How crystals that contain nickel differ in Debye temperature and volume per atom

The table below lists the Debye temperature and volume per atom of 9 crystals that contain nickel, all calculated with PBEsol in Quantum ESPRESSO.

\begin{tabular}{lrrr}
\hline
crystal & structure & elastic Debye temperature (K) & volume per atom (Å³) \\
\hline
Ni4SiGeO8 & F-43m & 585.35 & 9.54 \\
ZnNi3 & Cu3Au type & 431.77 & 10.89 \\
ZnNiCu2 & P4/mmm & 422.99 & 11.36 \\
Al3NiRhRu & P4mm & 549.31 & 12.71 \\
NiSi2 & fluorite & 464.01 & 13.06 \\
HfNi2 & cubic Laves & 384.96 & 13.28 \\
ZrNi & Cmcm & 290.23 & 16.14 \\
TiNiSn & half-Heusler & 409.92 & 16.86 \\
Mg2NiAgSb2 & P-4m2 & 300.53 & 20.23 \\
\hline
\end{tabular}

Mg2NiAgSb2 tops the list for volume per atom with 20.23 Å³, while Ni4SiGeO8 comes last with 9.54 Å³. As a rule, the volume per atom falls as the Debye temperature rises in this table. Al3NiRhRu and ZnNi3 go against this tendency. Al3NiRhRu has the higher Debye temperature (549.31 K against 431.77 K), yet its volume per atom is larger than that of ZnNi3: 12.71 Å³ compared with 10.89 Å³. A further case is NiSi2 set beside ZnNiCu2. Here the higher Debye temperature belongs to NiSi2, 464.01 K against 422.99 K, yet NiSi2 comes out with a volume per atom of 13.06 Å³, which is larger than the 11.36 Å³ of ZnNiCu2.